Using SevenNet-l3i5 as implemented in SevenNet, the defect formation energy and outward shift of the neighbours of 10 point defects in crystals that contain hafnium were calculated. The results are shown below.

| crystal | crystal structure | defect | defect formation energy (eV) | mean outward shift of neighbours (Å) |
|---|---|---|---|---|
| ZrHf2TaO8 | Amm2 | O vacancy (site 2 of 6), cell of 23 atoms | 4.19 | -0.32 |
| Hf3SnO8 | Immm | O vacancy (site 3 of 3), cell of 23 atoms | 5.00 | -0.13 |
| ZrHfTi2O8 | I-4 | O vacancy (site 2 of 2), cell of 23 atoms | 5.48 | -0.09 |
| Hf2SiGeO8 | I-4 | Si-on-Hf antisite (site 2 of 2), cell of 24 atoms | 6.64 | -0.03 |
| ZrHf3N4 | Pm-3m | N vacancy (next to 6 Hf), cell of 31 atoms | 2.98 | -0.02 |
| ZrHfN2 | P-6m2 | Zr-on-Hf antisite, −1.2% biaxial strain in the (0001) plane, cell of 36 atoms | 0.31 | 0.03 |
| Hf2AsP | P6_3/mmc | As-on-P antisite, cell of 32 atoms | 0.74 | 0.08 |
| HfWN2 | P-6 | W vacancy (site 3 of 3), cell of 35 atoms | 0.51 | 0.10 |
| Hf4CN3 | Cmmm | Hf vacancy (next to 2 C and 4 N), cell of 31 atoms | 3.35 | 0.12 |
| ZrHfGe2O8 | I-4 | Hf-on-Ge antisite (site 1 of 2), cell of 24 atoms | -5.11 | 0.17 |

The Hf-on-Ge antisite in ZrHfGe2O8 shows the largest outward shift of the neighbours in the table (0.17 Å), while the smallest belongs to the O vacancy in ZrHf2TaO8 (-0.32 Å). Crystals with a larger outward shift of the neighbours mostly have a lower defect formation energy. Not every pair follows the pattern. For the Si-on-Hf antisite in Hf2SiGeO8 and the O vacancy in ZrHf2TaO8, the outward shifts of the neighbours are -0.03 Å and -0.32 Å, so the Si-on-Hf antisite in Hf2SiGeO8 has the larger outward shift of the neighbours, yet the defect formation energies are 6.64 eV and 4.19 eV, and the defect formation energy of the Si-on-Hf antisite in Hf2SiGeO8 is the higher one. A further case of this kind is the Hf vacancy in Hf4CN3 compared with the Zr-on-Hf antisite in ZrHfN2. Although the Hf vacancy in Hf4CN3 has the larger outward shift of the neighbours of the two, at 0.12 Å against 0.03 Å, its defect formation energy is higher, at 3.35 eV against 0.31 eV. The defects are neutral, and their energies are given for atoms exchanged with the pure elements.